GPAW was used to calculate band gaps at the GLLB-SC level for 8 crystals of space group I-4 that contain sulfur, and the table reports the values obtained. The geometries are those obtained from an earlier relaxation with PBE. Mean atomic mass is listed for reference. It is determined by the formula and not by the calculations.

| crystal | mean atomic mass (u) | band gap (eV) |
|---|---|---|
| BeSO4 | 17.5 | 11.31 |
| ZnSO4 | 26.9 | 7.94 |
| InPS4 | 45.7 | 4.04 |
| ZnGa2S4 | 47.6 | 3.67 |
| Ga2HgS4 | 66.9 | 2.79 |
| InCuGeS4 | 54.2 | 2.46 |
| GaInAg2S4 | 66.1 | 1.69 |
| Cu2ZnSnS4 | 54.9 | 1.01 |

The largest value of band gap is found for BeSO4, the smallest for Cu2ZnSnS4. The two values are 11.31 eV and 1.01 eV. Crystals with a higher mean atomic mass mostly have a smaller band gap. Ga2HgS4 and Cu2ZnSnS4 deviate from this tendency. Ga2HgS4 has the higher mean atomic mass of the two (66.9 u against 54.9 u), yet its band gap is larger than that of Cu2ZnSnS4 (2.79 eV against 1.01 eV).